This table contains 11 crystals that contain manganese. Their shear modulus and longitudinal speed of sound were computed in UPET with PET-OMat-S. It should be kept in mind that the mean atomic mass is given by the formula alone.

<table>
<tr><th>crystal</th><th>structure</th><th>shear modulus (GPa)</th><th>longitudinal speed of sound (km/s)</th><th>mean atomic mass (u)</th></tr>
<tr><td>MnFe3</td><td>Pmm2</td><td>137</td><td>6.73</td><td>56</td></tr>
<tr><td>MnFeP</td><td>P-62m</td><td>100</td><td>6.73</td><td>47</td></tr>
<tr><td>MnFe2Co</td><td>P3m1</td><td>129</td><td>5.72</td><td>56</td></tr>
<tr><td>MnCo3</td><td>C2/m</td><td>106</td><td>5.56</td><td>58</td></tr>
<tr><td>Ti3Mn3InP</td><td>Amm2</td><td>54</td><td>5.53</td><td>57</td></tr>
<tr><td>MnZnAlCu</td><td>P4mm</td><td>57</td><td>5.38</td><td>53</td></tr>
<tr><td>Mn6FeCu</td><td>Pm-3</td><td>87</td><td>5.31</td><td>56</td></tr>
<tr><td>Mn2NiPd</td><td>I4/mmm</td><td>44</td><td>4.83</td><td>69</td></tr>
<tr><td>Mn2Fe2CoNi</td><td>P4mm</td><td>61</td><td>4.76</td><td>57</td></tr>
<tr><td>Mn4Fe3CoPt4</td><td>Pmm2</td><td>87</td><td>4.60</td><td>102</td></tr>
<tr><td>MnFeNi2Pt4</td><td>I4/mmm</td><td>91</td><td>4.19</td><td>126</td></tr>
</table>

- Although MnFe3 and Mn2Fe2CoNi have almost equal mean atomic masses (56 u and 57 u), their longitudinal speeds of sound are clearly different, at 6.73 km/s and 4.76 km/s.
- A tendency is seen for the longitudinal speed of sound to fall as the mean atomic mass rises: a higher mean atomic mass mostly goes with a lower longitudinal speed of sound.
- This tendency is not followed by MnCo3 and Mn6FeCu. Although MnCo3 has the higher mean atomic mass (58 u, compared with 56 u for Mn6FeCu), its longitudinal speed of sound of 5.56 km/s is higher than the 5.31 km/s of Mn6FeCu.
- Averaged over the 3 crystals that contain nickel, the longitudinal speed of sound is 4.59 km/s, while the remaining crystals average 5.70 km/s.